Crystals of space group I4/m: elastic constant C12 and lattice parameter a

The table lists the elastic constant C12 and lattice parameter a of 10 crystals of space group I4/m, calculated with EAM in LAMMPS.

| crystal | C12 (GPa) | a (Å) |
|---|---|---|
| AgW4 | 160 | 7.22 |
| Ag4Mo | 82 | 6.46 |
| Al4Pt | 108 | 6.26 |
| Pt4W | 199 | 6.25 |
| Pd4W | 135 | 6.25 |
| TaPt4 | 201 | 6.24 |
| AlPt4 | 212 | 6.19 |
| Co2NiPt12 | 232 | 6.07 |
| CoNi2Pt12 | 228 | 6.07 |
| Ni2CuPt12 | 223 | 6.07 |

Among the listed crystals, elastic constant C12 is highest for Co2NiPt12 (232 GPa) and lowest for Ag4Mo (82 GPa). The data show a general trend of lattice parameter a falling with increasing elastic constant C12. Compared with Al4Pt, AgW4 has a higher elastic constant C12 (160 GPa against 108 GPa), while its lattice parameter a is larger (7.22 Å against 6.26 Å).